**Formation energy and mean nearest-neighbour distance for crystals of space group P2 that contain oxygen**

Calculated values (MACE-MPA-0, MACE) of the formation energy and mean nearest-neighbour distance are listed for 7 crystals of space group P2 that contain oxygen. The column of mean atomic mass is derived from the formula alone.

| crystal | formation energy (eV/atom) | mean atomic mass (u) | mean nearest-neighbour distance (Å) |
|---|---|---|---|
| HfSiO4 | −3.21 | 45.10 | 1.72 |
| Zr3SiGe2O12 | −2.70 | 35.50 | 1.79 |
| MgTa2SiO8 | −2.93 | 45.19 | 1.87 |
| LaScTa2O8 | −3.36 | 56.15 | 1.99 |
| LaLuTa2O8 | −3.43 | 66.98 | 2.00 |
| LaLuTaNbO8 | −3.34 | 59.64 | 2.00 |
| Hf3SnO8 | −3.22 | 65.18 | 2.05 |

Crystals with a higher mean atomic mass mostly have a lower formation energy. This does not hold for Hf3SnO8 and LaScTa2O8. The mean atomic mass of Hf3SnO8, 65.18 u, exceeds the 56.15 u of LaScTa2O8, but the formation energy of Hf3SnO8 is higher: −3.22 eV/atom against −3.36 eV/atom. The 3 crystals that contain silicon have a mean formation energy of −2.95 eV/atom, the others one of −3.34 eV/atom.